The table below lists the minimum direct gaps of 15 crystals of space group I-42m that contain tellurium, as calculated with HSE06 in VASP. All calculations were performed on structures previously relaxed with r2SCAN. The mean atomic mass is included for reference. It is obtained from the formula, not from the calculations.

| crystal | minimum direct gap (eV) | mean atomic mass (u) |
|---|---|---|
| Ca2GaCuTe4 | 1.77 | 90.5 |
| Mg2AlAuTe4 | 2.04 | 97.9 |
| Li2CdGeTe4 | 1.58 | 88.7 |
| CdCu2GeTe4 | 0.68 | 102.8 |
| Ag2HgSiTe4 | 0.59 | 119.4 |
| Mg2GaCuTe4 | 1.89 | 86.5 |
| Cu2HgSnTe4 | 0.36 | 119.6 |
| Ca2AlAgTe4 | 2.64 | 90.7 |
| Zn4Te3Se | 2.10 | 90.4 |
| TiCu2HgTe4 | 0.95 | 110.7 |
| CaCu2GeTe4 | 1.54 | 93.8 |
| Cu2HgGeTe4 | 0.37 | 113.8 |
| CdCu2SnTe4 | 0.67 | 108.6 |
| CdAg2GeTe4 | 0.53 | 113.9 |
| Mg2AlAgTe4 | 2.61 | 86.7 |

Ca2AlAgTe4 is found to have the largest minimum direct gap in the table (2.64 eV), while Cu2HgSnTe4 has the smallest (0.36 eV). A larger minimum direct gap tends to go with a lower mean atomic mass in this table.

This does not hold for Ca2AlAgTe4 and Mg2GaCuTe4. The minimum direct gap of Ca2AlAgTe4 is larger (2.64 eV against 1.89 eV), but its mean atomic mass is higher (90.7 u against 86.5 u). For the 3 crystals that contain aluminium, the mean minimum direct gap is 2.43 eV. For the remaining crystals it is 1.09 eV.